# Crystals of two elements: calculated heat capacity at 300 K, Debye temperature, elastic constant C12 and volume per atom

The heat capacity at 300 K, Debye temperature, elastic constant C12 and volume per atom shown here for 17 crystals of two elements were not measured but calculated, with PET-OMAD-S as implemented in UPET.

```
crystal,isobaric heat capacity at 300 K (J/(K·mol of atoms)),elastic Debye temperature (K),C12 (GPa),volume per atom (Å³)
PbSe (rock salt),25.66,175,10,28.4
K2S (antifluorite),25.24,247,11,32.9
BaS (rock salt),24.46,243,17,31.9
Li2Te (antifluorite),22.92,246,19,22.3
GeTe (R3m),24.61,231,20,26.1
ScAl2 (cubic Laves),22.75,557,36,17.8
BaF2 (fluorite),24.20,262,49,19.5
Si5Sn3 (P-43m),22.03,312,49,25.0
LaSn3 (Cu3Au type),25.28,164,54,26.6
Pd3Pb (Cu3Au type),25.21,257,116,16.5
TaB2 (P6/mmm),16.94,606,123,9.0
TiC (rock salt),17.49,862,144,9.9
WSi (WC type),22.34,384,144,14.6
TaC (WC type),19.97,446,150,11.3
AuPt (P4/mmm),25.01,174,168,15.9
ScOs2 (P6_3/mmc),23.97,284,191,16.3
W2Mo (I4/mmm),23.77,348,207,15.6
```

On the whole, the elastic constant C12 decreased as the volume per atom increased, so that crystals with a larger volume per atom mostly had a lower elastic constant C12. A comparison of ScOs2 and TaB2 gave a contrary result: ScOs2 had a larger volume per atom (16.3 Å³, against 9.0 Å³ for TaB2), but its elastic constant C12 was higher (191 GPa, against 123 GPa). Another exception involved LaSn3 and Li2Te. Although LaSn3 had the larger volume per atom, at 26.6 Å³ against 22.3 Å³ for Li2Te, its elastic constant C12 of 54 GPa was higher than the 19 GPa found for Li2Te. The volume per atom ranged from 9.0 Å³ for TaB2 to 32.9 Å³ for K2S.